Crystals that contain scandium: elastic constant C13, longitudinal speed of sound and elastic constant C11

The following table holds calculated values. It gives the elastic constant C13, longitudinal speed of sound and elastic constant C11 for 10 crystals that contain scandium. The calculations used SevenNet-0 in SevenNet. Unlike the other columns, the mean atomic mass does not come from the calculations. It is read off the formula.

| crystal | structure | C13 (GPa) | longitudinal speed of sound (km/s) | C11 (GPa) | mean atomic mass (u) |
|---|---|---|---|---|---|
| Sc3InN4 | R-3m | 104.4 | 7.388 | 314 | 38 |
| Sc2GaInO6 | R3 | 113.0 | 7.023 | 282 | 37 |
| Sc3In2N5 | R-3m | 103.9 | 6.815 | 298 | 43 |
| ScAlCu2O4 | P312 | 90.9 | 6.657 | 198 | 33 |
| Sc2FeBiO6 | R3 | 102.2 | 6.066 | 233 | 45 |
| ScInCu2O4 | P312 | 97.2 | 5.675 | 170 | 44 |
| ScInCdO4 | R3m | 90.3 | 5.665 | 196 | 48 |
| ScAgF4 | R-3m | 52.4 | 4.432 | 101 | 38 |
| Cs2Sc2SO3 | R-3m | 32.0 | 4.261 | 73 | 54 |
| Sc2PdPtBi2 | R3m | 79.0 | 3.486 | 119 | 135 |

- Crystals with a higher elastic constant C11 mostly have a higher elastic constant C13 as well.
- Sc3InN4 and Sc2GaInO6 go against this tendency. The elastic constant C11 of Sc3InN4 is higher, at 314 GPa against 282 GPa. Yet its elastic constant C13 is lower, at 104.4 GPa against 113.0 GPa.
- The elastic constant C11 ranges from 73 GPa for Cs2Sc2SO3 to 314 GPa for Sc3InN4.
- The 5 crystals that contain indium have a mean elastic constant C11 of 252 GPa. The remaining crystals have a mean of 145 GPa.

The calculations do not settle whether all of these crystals can be made. Some of them are purely hypothetical.